The table lists the defect formation energy and gap between filled and empty levels of 8 point defects in crystals that contain oxygen, calculated with PBE in CP2K 2026.2.

```
crystal    crystal structure                                                                                        defect  defect formation energy (eV)  gap between filled and empty levels (eV)
Mg5Zn3O8                C2/m                                                     O vacancy (site 3 of 4), cell of 31 atoms                          4.67                                      1.57
BaZrO3      cubic perovskite                                                           Ba-on-Zr antisite, cell of 35 atoms                          9.84                                      3.34
Sr2ZrTiO6               I4/m                                                           Ti-on-Sr antisite, cell of 30 atoms                          2.78                                      0.00
HfSnO4                  Cmmm  O vacancy (next to 1 Hf and 2 Sn), +1.6% biaxial strain in the (100) plane, cell of 23 atoms                          3.92                                      0.67
TaNbB2O8               I-4m2                                                           Nb-on-Ta antisite, cell of 48 atoms                          1.16                                      2.75
Li2NbBiO6                 R3                                                           Bi-on-Nb antisite, cell of 40 atoms                          6.76                                      1.59
ZrHfO4                    Pc                                                           Zr-on-Hf antisite, cell of 24 atoms                          0.57                                      3.88
Y2TaNbO8                  C2                                                     O vacancy (site 4 of 4), cell of 23 atoms                          6.08                                      0.86
```

Of all entries, the defect formation energy of the Ba-on-Zr antisite in BaZrO3 was highest (9.84 eV), and that of the Zr-on-Hf antisite in ZrHfO4 was lowest (0.57 eV). The defect formation energy showed no clear dependence on gap between filled and empty levels across the table. The defects were neutral, and their energies were for atoms exchanged with the pure elements.